### Films with (110) faces compared by maximum atomic spin moment and surface energy

The table below lists the maximum atomic spin moment and surface energy of 11 films with (110) faces, as calculated with PBE in VASP.

<table>
<tr><th>crystal</th><th>crystal structure</th><th>film</th><th>max. spin moment of an atom (μB)</th><th>surface energy (J/m²)</th></tr>
<tr><td>RuMo(110)</td><td>CsCl type</td><td>6.6 Å</td><td>0.22</td><td>2.028</td></tr>
<tr><td>FeNi3B2(110)</td><td>Fmm2</td><td>5.4 Å</td><td>2.60</td><td>2.329</td></tr>
<tr><td>MnFeNi2(110)</td><td>Pmmm</td><td>8.3 Å</td><td>3.74</td><td>1.835</td></tr>
<tr><td>Fe4Ni3(110)</td><td>C2/m</td><td>11.8 Å</td><td>2.74</td><td>2.110</td></tr>
<tr><td>Co(110)</td><td>fcc</td><td>10.0 Å</td><td>1.84</td><td>2.416</td></tr>
<tr><td>NiMoSi(110)</td><td>half-Heusler</td><td>4.0 Å</td><td>0.00</td><td>1.704</td></tr>
<tr><td>NiCu(110)</td><td>C2/m</td><td>7.2 Å</td><td>0.55</td><td>2.009</td></tr>
<tr><td>Ni2AuIr(110)</td><td>Pmmm</td><td>8.7 Å</td><td>0.49</td><td>1.537</td></tr>
<tr><td>Co2Pd(110)</td><td>I4/mmm</td><td>5.6 Å</td><td>1.95</td><td>1.900</td></tr>
<tr><td>MnZnPd2(110)</td><td>Pmmm</td><td>6.7 Å</td><td>4.05</td><td>1.221</td></tr>
<tr><td>Fe2CoNi(110)</td><td>P4/mmm</td><td>7.2 Å</td><td>2.92</td><td>2.333</td></tr>
</table>

Of all entries, the maximum atomic spin moment is largest for MnZnPd2(110) and smallest for NiMoSi(110), the values being 4.05 μB and 0.00 μB respectively. For this set of crystals, knowing the surface energy gives little indication of the maximum atomic spin moment. Averaged over the 4 crystals that contain iron, the maximum atomic spin moment is 3.00 μB. For the others it is 1.30 μB.